For 7 crystals that contain zinc I calculated the shear modulus, elastic constant C44 and density with PET-OMat-S, using UPET 0.3.1, and the following table sets out the results.

```
crystal	shear modulus (GPa)	C44 (GPa)	density (g/cm³)
Cs3K3ZnSe4 (P6_3mc)	6.78	7	3.59
Mg2ZnCdSe4 (P3m1)	17.34	15	4.19
Zn7Se3S4 (R3m)	30.79	26	4.51
Zn5TeSe2S2 (I-4m2)	27.71	37	4.82
Zn4BeSe5 (I-4m2)	30.28	40	4.95
TaZn2 (cubic Laves)	87.34	84	11.52
Ti3Zn5 (P4/mmm)	47.80	85	6.37
```

Of the crystals in the table, TaZn2 has the highest density (11.52 g/cm³) and Cs3K3ZnSe4 the lowest (3.59 g/cm³). On the whole, crystals with a higher density also have a higher elastic constant C44, though the rule is not strict. Compare TaZn2 and Ti3Zn5. The density is 11.52 g/cm³ for TaZn2 and 6.37 g/cm³ for Ti3Zn5, the elastic constant C44 84 GPa and 85 GPa. Here the crystal with the higher density has the lower elastic constant C44, contrary to the trend. Whether all of these crystals can actually be made is not something these calculations reveal, and some are known only on paper.